VASP calculations with PBE give the maximum shift of a host atom and defect formation energy listed here for 9 point defects in crystals that contain copper.

| crystal | crystal structure | defect | max. shift of a host atom (Å) | defect formation energy (eV) |
|---|---|---|---|---|
| Al3CuAg2 | P3m1 | Cu-on-Al antisite (next to 3 Ag and 9 Al), cell of 24 atoms | 0.0 | 0.086 |
| AlNiCu | P3m1 | Al-on-Cu antisite, cell of 27 atoms | 0.1 | -0.656 |
| Al3Cu | P4/mmm | Al-on-Cu antisite, cell of 32 atoms | 0.1 | 0.722 |
| Al4CuIr | I422 | Ir-on-Cu antisite, cell of 24 atoms | 0.1 | -0.918 |
| TaAl6Cu2Mo2 | Cm | Cu-on-Al antisite (next to 5 Al, 3 Cu, 2 Mo and 2 Ta), cell of 33 atoms | 0.2 | 0.992 |
| CuSnO2 | Pm | Cu vacancy (site 1 of 3), cell of 23 atoms | 0.2 | 0.870 |
| Al4CuRu | P4/mmm | Cu-on-Al antisite, cell of 24 atoms | 0.3 | 0.469 |
| SrCu2Sb2 | P4/nmm | Sb vacancy (5-fold site), cell of 29 atoms | 0.5 | 2.439 |
| CaCu2O3 | Pmmn | Cu vacancy, cell of 23 atoms | 0.7 | 1.109 |

A higher defect formation energy is mostly found in crystals whose maximum shift of a host atom is larger. The Ir-on-Cu antisite in Al4CuIr does not fit this trend. Its maximum shift of a host atom is larger than that of the Cu-on-Al antisite in Al3CuAg2 (0.1 Å against 0.0 Å), yet its defect formation energy is lower (-0.918 eV against 0.086 eV). Mean defect formation energy: 0.116 eV for the 6 crystals that contain aluminium, 1.473 eV for the rest. Of all crystals here, the Sb vacancy in SrCu2Sb2 has the highest defect formation energy and the Ir-on-Cu antisite in Al4CuIr the lowest. Energies are given for neutral defects, taking the pure elements as the source and sink of atoms.